The table gives calculated values for 8 crystals that contain indium. It shows the longitudinal speed of sound and Poisson's ratio. We used SevenNet-0 in SevenNet for all of them.

```
crystal      structure  longitudinal speed of sound (km/s)  Poisson's ratio
In2Pd3Bi2         C2/m                                 3.1           0.4118
Sr3CaIn2Pd4         P1                                 3.3           0.3746
InCuAgRh          Pmmm                                 4.1           0.3896
NaInF4            R-3m                                 4.4           0.3327
Al3InSn2O8          Cm                                 4.7           0.2996
LiInSn2O6           R3                                 5.5           0.3025
YGaIn2O6            R3                                 5.9           0.3357
YSc3InN5           R3m                                 7.3           0.2860
```

There is a trend in the table. Crystals with a higher Poisson's ratio tend to have a lower longitudinal speed of sound. Compare YGaIn2O6 with Al3InSn2O8. The Poisson's ratio is higher for YGaIn2O6 (0.3357) than for Al3InSn2O8 (0.2996). But the longitudinal speed of sound of YGaIn2O6 (5.9 km/s) is higher than that of Al3InSn2O8 (4.7 km/s). The highest Poisson's ratio belongs to In2Pd3Bi2, with 0.4118. The lowest Poisson's ratio belongs to YSc3InN5, with 0.2860. The mean Poisson's ratio is 0.3126 for the 3 crystals that contain oxygen. It is 0.3589 for the other crystals.